## Table of ionisation energy, electron affinity and band gap for films with (010) faces

This table gives the ionisation energy, electron affinity and band gap for 7 films with (010) faces. The values come from calculations with HISS+SOC, done in the unnamed code. Before these calculations, the structures were relaxed with HSE06.

```
crystal	crystal structure	film	ionisation energy (eV)	electron affinity (eV)	band gap (eV)
Sr2ZnBiP(010)	P2_1/m	8.9 Å	4.23	2.989	1.245
Ag2SnTe2Se(010)	Cmc2_1	20.1 Å	5.41	4.460	0.953
YS2(010)	C2/m	6.4 Å	5.51	2.507	3.007
SrAgBiSe3(010)	P2_1/m	8.4 Å	5.87	4.052	1.815
NbGaO4(010)	P2/c	11.1 Å	9.23	4.037	5.196
HfO2(010)	Pnma	4.9 Å	9.26	2.223	7.036
TaGaO4(010)	P2/c	16.7 Å	9.46	3.615	5.842
```

As a tendency, the band gap is larger in crystals whose ionisation energy is higher. This does not hold for every pair. The tendency fails for Ag2SnTe2Se(010) and Sr2ZnBiP(010). Of the two, Ag2SnTe2Se(010) has the higher ionisation energy, with 5.41 eV against 4.23 eV. But the band gap of Ag2SnTe2Se(010) is smaller: 0.953 eV against 1.245 eV.